### Band gaps computed for crystals that contain tellurium

Calculations with HSE06 in the unnamed plane-wave code yielded the band gaps of 9 crystals that contain tellurium, which are listed below. The structures entering these calculations had been optimized with r2SCAN. Unlike the other columns, the mean atomic mass is determined by the formula alone and is not a result of the calculations.

| crystal | mean atomic mass (u) | band gap (eV) |
|---|---|---|
| LaTaTe4 (Cmc2_1) | 138.38 | 0.0 |
| La4InTe3 (I4/mmm) | 131.66 | 0.0 |
| Hg4Te2SeS (P4/mmm) | 146.07 | 0.0 |
| CdPb2TeSe2 (Immm) | 135.39 | 0.2 |
| GeSnTe2 (C2/m) | 111.63 | 0.4 |
| CdAg2SnTe4 (I-42m) | 119.66 | 0.6 |
| Zn2CdTe2S (Cm) | 88.40 | 1.6 |
| ZnCdTe2 (Pmn2_1) | 108.25 | 1.8 |
| GaInTeS2 (Cc) | 75.25 | 2.6 |

Crystals with a higher mean atomic mass tend to have a smaller band gap. An exception is CdPb2TeSe2: its mean atomic mass (135.39 u) is higher than that of La4InTe3 (131.66 u), yet its band gap (0.2 eV) is larger than that of La4InTe3 (0.0 eV).